# The net spin moment per atom, formation energy and degree of spin polarisation near the Fermi level of crystals that contain strontium

The table lists the net spin moment per atom, formation energy and degree of spin polarisation near the Fermi level of 10 crystals that contain strontium. All values were calculated with PBEsol in VASP.

```
crystal       structure  net moment per atom (μB)  formation energy (eV/atom)  degree of spin polarisation (%)
Sr2HfCrO6         Fm-3m                     0.200                     −2.9951                            100.0
Sr2RuSnO6          C2/m                     0.200                     −2.0772                             99.2
SrCaZrCrO6         Pmmm                     0.200                     −2.8645                            100.0
Sr2ZrRuO6          C2/m                     0.200                     −2.6722                             93.3
Sr2CoCu2S2O2     I4/mmm                     0.199                     −1.4132                             66.2
SrCaTaRuO6        F-43m                     0.092                     −2.5419                             56.5
SrVSi2Sn2          Amm2                     0.412                      0.1594                             41.8
SrCrInO4           I4mm                     0.411                     −2.0071                             74.8
SrMnSi           P4/nmm                     0.673                     −0.3128                             18.3
SrCaNbFeO6        F-43m                     0.100                     −2.6205                            100.0
```

- The table shows an inverse link. A higher formation energy mostly comes with a lower degree of spin polarisation near the Fermi level.
- SrCrInO4 does not fit the pattern when set beside SrCaTaRuO6. Its formation energy is higher (−2.0071 eV/atom against −2.5419 eV/atom). Its degree of spin polarisation near the Fermi level is higher (74.8 % against 56.5 %).
- The formation energy ranges from −2.9951 eV/atom for Sr2HfCrO6 to 0.1594 eV/atom for SrVSi2Sn2.

These results say nothing about whether each crystal can be made. Some have so far only been described on paper.